For 6 crystals of space group R-3m, the table gives the density and volume per atom. These are calculated values, obtained with RPBE in the unnamed code. The mean atomic mass is fixed by the composition, so it is given here without any calculation.

```
crystal  density (g/cm³)  volume per atom (Å³)  mean atomic mass (u)
Li                  0.55                 21.06                   6.9
P                   3.07                 16.77                  31.0
Sb                  6.04                 33.48                 121.8
Bi                  8.92                 38.89                 209.0
FeAu               13.28                 15.81                 126.4
CuAu               13.72                 15.76                 130.3
```

If we compare two crystals, the one with the higher density will in most cases also have the higher mean atomic mass. FeAu and Bi go against this. Although FeAu has the higher density of the two (13.28 g/cm³ and 8.92 g/cm³), its mean atomic mass of 126.4 u is lower than the 209.0 u of Bi. The volume per atom explains the result. For Bi it is 38.89 Å³, for FeAu only 15.81 Å³, and this difference outweighs the heavier atoms of Bi, so Bi is less dense. Of all the crystals in the table, CuAu has the highest density, 13.72 g/cm³, and Li the lowest, 0.55 g/cm³.